Calculated interlayer binding energy and band gap for sheets that contain selenium

This table gathers calculated interlayer binding energy and band gap for 9 sheets that contain selenium. The calculations were done in VASP with PBE+D3(BJ).

\begin{tabular}{lrrr}
\hline
crystal & form & binding energy of the two layers (J/m²) & band gap (eV) \\
\hline
MoSe2 & parallel, Se over Se & 0.35 & 1.39 \\
Y2Te2Se & turned 180°, Te over Y & 0.36 & 0.69 \\
SnSe2 & parallel, Se over a deeper Se & 0.35 & 0.65 \\
SbAsTeSe2 & parallel, Se over As & 0.37 & 0.50 \\
Sc2Te2Se & parallel, Te over Sc & 0.35 & 0.44 \\
ScBiTeSe2 & parallel, Te over Sc & 0.38 & 0.25 \\
TiTeSe & parallel, Se over Se & 0.55 & 0.00 \\
PtTeSe & turned 180°, Te over Te & 0.58 & 0.00 \\
TiSe2 & parallel, Se over a deeper Se & 0.54 & 0.00 \\
\hline
\end{tabular}

The band gap and the interlayer binding energy mostly move in opposite directions here. The tendency does not hold everywhere. Compare Y2Te2Se and Sc2Te2Se: the band gap is 0.69 eV for Y2Te2Se and 0.44 eV for Sc2Te2Se, while the interlayer binding energy is 0.36 J/m² for Y2Te2Se and 0.35 J/m² for Sc2Te2Se, so the interlayer binding energy of Y2Te2Se is higher.